### Minimum direct gap, ionisation energy and electron affinity in films with (001) faces

Listed here are 8 films with (001) faces with their minimum direct gap, ionisation energy and electron affinity, as calculated with WC in SIESTA. Before these calculations I relaxed the crystal structures with a different method, PBE.

| crystal | crystal structure | film | minimum direct gap (eV) | ionisation energy (eV) | electron affinity (eV) |
|---|---|---|---|---|---|
| YN(001) | rock salt | 4.9 Å | 0.528 | 2.688 | 2.2 |
| SrCuO2(001) | Cmcm | 4.0 Å | 0.459 | 4.010 | 3.7 |
| Mg2ZnO3(001) | Immm | 9.1 Å | 1.460 | 4.208 | 2.7 |
| In2WO6(001) | P4_2/mnm | 14.5 Å | 1.103 | 4.636 | 3.5 |
| K2Au2GeSe4(001) | Fddd | 11.8 Å | 1.619 | 4.743 | 3.2 |
| Na4SnS4(001) | P-42_1c | 7.0 Å | 2.138 | 5.733 | 3.6 |
| TiO2(001) | Pnma | 9.1 Å | 2.610 | 6.250 | 3.9 |
| ZnSnO3(001) | C2/m | 22.9 Å | 1.543 | 7.573 | 6.1 |

I see a general tendency for the minimum direct gap to be larger in crystals whose ionisation energy is higher. The minimum direct gap of ZnSnO3(001) is smaller than that of Na4SnS4(001) (1.543 eV against 2.138 eV), even though ZnSnO3(001) has the higher ionisation energy (7.573 eV against 5.733 eV). The largest minimum direct gap in the table belongs to TiO2(001) (2.610 eV), the smallest to SrCuO2(001) (0.459 eV).